## Crystals that contain niobium: volumes per atom

For 9 crystals that contain niobium, we calculated volumes per atom with PBEsol, using the unnamed plane-wave code. The results are given in the following table. The mean atomic mass listed in the table is not a calculated result. It follows directly from the chemical formula.

```
crystal    structure  volume per atom (Å³)  mean atomic mass (u)
NbRh       NiAs type                17.452                 97.91
Ti2NbPt      Heusler                15.505                 95.93
TiNbAlW         P4mm                16.133                 87.90
TaNbSi2         Immm                15.399                 82.51
HfNbN2          Pmm2                11.154                 74.85
Sr2NbInO6     P4/mmm                13.634                 47.90
SrSc2NbO6     Pmc2_1                11.784                 36.64
ScNbO4          P2/c                11.508                 33.64
NbAlO4         P-4m2                 9.737                 30.65
```

Of all entries, NbAlO4 shows the smallest volume per atom, 9.737 Å³, and NbRh the largest, 17.452 Å³. When the crystals are compared pairwise, the one with the higher mean atomic mass mostly has the larger volume per atom too.

Not every pair follows the rule. For HfNbN2 the mean atomic mass is 74.85 u and for SrSc2NbO6 it is 36.64 u, yet the volume per atom of HfNbN2 (11.154 Å³) is smaller than that of SrSc2NbO6 (11.784 Å³). The 4 crystals that contain oxygen have a mean volume per atom of 11.666 Å³, the others one of 15.129 Å³.